## Results for crystals of three elements: Poisson's ratio and minimum direct gap

Here we turn to 11 crystals of three elements. Their Poisson's ratio and minimum direct gap, as listed in the table, come from calculations with AM05 performed in Quantum ESPRESSO 7.5.

| crystal | Poisson's ratio | minimum direct gap (eV) |
|---|---|---|
| TiCO4 (F-43m) | 0.3823 | 3.849 |
| CsGeBr3 (cubic perovskite) | 0.2575 | 0.481 |
| LuYO3 (P3m1) | 0.3628 | 4.523 |
| CsGeCl3 (cubic perovskite) | 0.2627 | 0.771 |
| MgCdTe2 (P-4m2) | 0.3382 | 1.462 |
| MgCdSe2 (P-4m2) | 0.3498 | 1.456 |
| ZrCoAs (half-Heusler) | 0.2715 | 1.983 |
| CsGeI3 (cubic perovskite) | 0.2420 | 0.400 |
| VFeP (half-Heusler) | 0.2813 | 0.992 |
| CaLiP (P-62m) | 0.1752 | 1.287 |
| BaGeO3 (Amm2) | 0.2864 | 1.440 |

No crystal in the table exceeds TiCO4 in Poisson's ratio (0.3823), and none falls below CaLiP (0.1752). Broadly speaking, minimum direct gap and Poisson's ratio move together: the crystals whose minimum direct gap is larger mostly show a higher Poisson's ratio. Counter to this trend, the minimum direct gap of ZrCoAs (1.983 eV) is larger than that of MgCdSe2 (1.456 eV), and yet the Poisson's ratio of ZrCoAs (0.2715) is lower than that of MgCdSe2 (0.3498). A further exception is provided by CaLiP and CsGeBr3. Although CaLiP has the larger minimum direct gap (1.287 eV against 0.481 eV), its Poisson's ratio is lower than that of CsGeBr3 (0.1752 against 0.2575). Of the crystals listed, 3 contain oxygen. Their mean Poisson's ratio is 0.3438, against 0.2723 for the remainder.